### Volume per atom and density of states near the Fermi level for a set of crystals of space group F-43m

Listed here are 16 crystals of space group F-43m with their volume per atom and density of states near the Fermi level, calculated with r2SCAN+rVV10 in VASP.

| crystal | volume per atom (Å³) | DOS within 0.2 eV of the Fermi level (states/eV per atom) |
|---|---|---|
| TiCu4Ru | 12.399 | 0.980 |
| Ni2CuSn | 12.924 | 0.523 |
| HfInIrRu | 16.525 | 0.108 |
| Na2CdPb | 24.678 | 0.118 |
| ZrNi4Sn | 13.391 | 0.914 |
| ZrInNi4 | 13.362 | 0.819 |
| ZrZnNi4 | 12.500 | 0.591 |
| Na2InPb | 26.750 | 0.593 |
| Li2GaRh | 12.969 | 0.310 |
| Li2GaPt | 13.418 | 0.320 |
| TiCu4Pt | 12.575 | 0.363 |
| TiCu4Ir | 12.383 | 0.776 |
| InAuPdSn | 19.759 | 0.508 |
| LiYbRhSb | 17.763 | 0.573 |
| InAuPdBi | 21.112 | 0.804 |
| ZrNi4Cu | 12.236 | 0.559 |

We find no clear link between the density of states near the Fermi level and the volume per atom here.